This table gives calculated values of the lattice parameter a and lattice parameter b for 11 crystals of space group P2/m that contain nitrogen. The calculations used PBEsol as implemented in VASP 6.6.1.

```
crystal      a (Å)  b (Å)
Zr3Hf2Ti3N8   6.24  3.129
Zr6CN5        5.61  3.236
Na4ScNbN4     5.61  3.222
Hf3CN2        5.55  3.202
Sc3AlInN5     5.47  3.158
ZrHfTiN3      5.44  3.137
Nb6CN5        5.38  3.101
Ta6CN5        5.37  3.118
ZrHfTiRuN4    5.16  3.189
V6CN5         5.00  2.889
ZrW2MoN4      4.98  2.883
```

The largest lattice parameter a in the table belongs to Zr3Hf2Ti3N8 (6.24 Å), the smallest to ZrW2MoN4 (4.98 Å). Crystals with a larger lattice parameter a tend to have a larger lattice parameter b as well. Zr3Hf2Ti3N8 and Hf3CN2 go against this tendency. The lattice parameter a of Zr3Hf2Ti3N8 is larger (6.24 Å against 5.55 Å), while its lattice parameter b is smaller: 3.129 Å against 3.202 Å. The series V6CN5 5.00 Å, Nb6CN5 5.38 Å, Ta6CN5 5.37 Å differs only in one element, taken from successive rows of the same group. The lattice parameter a does not follow a steady trend along it.